### Mean nearest-neighbour distance and surface energy for a set of films that contain titanium

We calculated the mean nearest-neighbour distance and surface energy of 16 films that contain titanium. The method was rigid-ion Morse, and the program was LAMMPS 22 Jul 2025.

```
crystal,crystal structure,film,mean nearest-neighbour distance (Å),surface energy (J/m²)
Ba2TiO4(001),I4/mmm,6.7 Å,2.23,0.626
Sr2TiO4(001),I4/mmm,12.5 Å,2.15,0.679
MgTiO3(001),C2/m,17.8 Å,1.89,1.023
TiSiO4(110),Imm2,9.7 Å,1.63,1.322
MgTi2O5(001),Cmcm,15.0 Å,1.86,1.414
ZrTiO4(001),P2/c,10.3 Å,1.94,1.439
Sc2TiSiO7(010),Cm,13.0 Å,1.75,1.512
TiGeO4(100),I-4m2,5.6 Å,1.81,1.569
SrCaTi2O6(100),I-42m,10.8 Å,2.00,1.580
Sr2TiSnO6(100),P4/mbm,11.3 Å,2.05,1.656
TiZnO3(10-11),R-3,8.4 Å,1.85,1.675
Sr2ZrTiO6(100),I4/m,11.4 Å,2.07,1.731
ZrTi3O8(010),Cmmm,9.8 Å,1.92,1.852
TiO2(010),Pbca,13.9 Å,1.87,2.011
Li2TiO3(010),C2/c,4.3 Å,1.89,2.243
TiSnO4(100),Pmn2_1,4.6 Å,1.87,2.495
```

The surface energy ranges from 0.626 J/m² for Ba2TiO4(001) to 2.495 J/m² for TiSnO4(100). We see no clear link between the surface energy and the mean nearest-neighbour distance in these data.